The table gives band gap, Poisson's ratio and formation energy for 7 crystals with the zinc-blende structure, calculated with r2SCAN+rVV10 in VASP.

<table>
<tr><th>crystal</th><th>band gap (eV)</th><th>Poisson's ratio</th><th>formation energy (eV/atom)</th></tr>
<tr><td>GaSb</td><td>0.48</td><td>0.257</td><td>-0.20</td></tr>
<tr><td>HgS</td><td>0.00</td><td>0.399</td><td>-0.23</td></tr>
<tr><td>InN</td><td>0.00</td><td>0.334</td><td>-0.17</td></tr>
<tr><td>BN</td><td>4.94</td><td>0.118</td><td>-1.43</td></tr>
<tr><td>GeC</td><td>1.86</td><td>0.183</td><td>0.30</td></tr>
<tr><td>SiGe</td><td>0.72</td><td>0.209</td><td>0.02</td></tr>
<tr><td>CdS</td><td>1.50</td><td>0.384</td><td>-0.81</td></tr>
</table>

Where the Poisson's ratio is higher, the band gap is mostly smaller. CdS and GaSb go against this tendency. The Poisson's ratio of CdS is 0.384 and that of GaSb is 0.257, but the band gap of CdS, 1.50 eV, is larger than that of GaSb, 0.48 eV. Of all entries, HgS has the highest Poisson's ratio (0.399) and BN the lowest (0.118).